**Computed c/a ratio and density for a set of crystals that contain niobium**

The table below lists the c/a ratio and density of 8 crystals that contain niobium. All values were calculated with PBEsol in the unnamed code.

| crystal | structure | c/a | density (g/cm³) |
|---|---|---|---|
| NbIr3 | P6_3/mmc | 0.803 | 19.01 |
| NbRu | P4/mmm | 1.123 | 10.41 |
| Nb2N | P-31m | 0.939 | 8.38 |
| Nb3Te4 | P6_3/m | 0.337 | 7.41 |
| Nb5Si3 | I4/mcm | 1.803 | 7.20 |
| NbP | I4_1md | 3.399 | 6.61 |
| LaNbO4 | I4_1/a | 2.141 | 5.93 |
| NbSi2 | P6_422 | 1.379 | 5.74 |

The c/a ratio and the density mostly move in opposite directions. A crystal with a larger c/a ratio usually has a lower density. Comparing NbRu with Nb3Te4 shows an exception. The c/a ratio of NbRu is larger (1.123 against 0.337), while its density is higher (10.41 g/cm³ against 7.41 g/cm³). Of the crystals in the table, NbP has the largest c/a ratio, at 3.399, and Nb3Te4 has the smallest, at 0.337.